**Crystals that contain molybdenum compared by mean nearest-neighbour distance, minimum direct gap and density**

Here we compare mean nearest-neighbour distance, minimum direct gap and density for 14 crystals that contain molybdenum. The values come from calculations with LDA, run in CP2K 2026.2. The mean atomic mass is not a calculated result. It follows from the formula.

| crystal | structure | mean nearest-neighbour distance (Å) | minimum direct gap (eV) | density (g/cm³) | mean atomic mass (u) |
|---|---|---|---|---|---|
| MoSe2 | P6_3/mmc | 2.5108 | 1.5 | 7.1 | 84.63 |
| MoTe2 | R3m | 2.7085 | 1.1 | 7.8 | 117.05 |
| MoSe2 | R3m | 2.5110 | 1.6 | 7.2 | 84.63 |
| Mo2TeSe3 | Cm | 2.5430 | 1.1 | 7.3 | 92.74 |
| Mo2SeS3 | Pm | 2.4059 | 1.5 | 5.8 | 61.18 |
| Mo2TeS3 | P3m1 | 2.4462 | 1.0 | 6.2 | 69.28 |
| Na2TiMoO6 | R3 | 1.9361 | 1.8 | 4.4 | 28.58 |
| Mo3Se2S4 | Cm | 2.4106 | 1.3 | 5.9 | 63.78 |
| Mo2Se3S | P3m1 | 2.4701 | 0.9 | 6.7 | 76.81 |
| MoSeS | C2/m | 2.4246 | 1.4 | 6.2 | 68.99 |
| Mo2SeS3 | P2_1/m | 2.4044 | 1.3 | 5.8 | 61.18 |
| MoTeS | Cm | 2.4854 | 1.0 | 6.6 | 85.20 |
| Mo2SeS3 | C2/m | 2.4032 | 1.4 | 5.8 | 61.18 |
| Mo2Te3Se | P2_1/m | 2.6117 | 0.9 | 7.6 | 108.95 |

As a rule, a higher density goes with a larger mean nearest-neighbour distance. Some crystals may not follow it. Not every crystal fits. Mo2Se3S has a higher density than MoTeS (6.7 g/cm³ against 6.6 g/cm³), but a smaller mean nearest-neighbour distance (2.4701 Å against 2.4854 Å). Mean nearest-neighbour distance spans from 1.9361 Å for Na2TiMoO6 to 2.7085 Å for MoTe2. So MoTe2 has the largest mean nearest-neighbour distance and Na2TiMoO6 the smallest mean nearest-neighbour distance.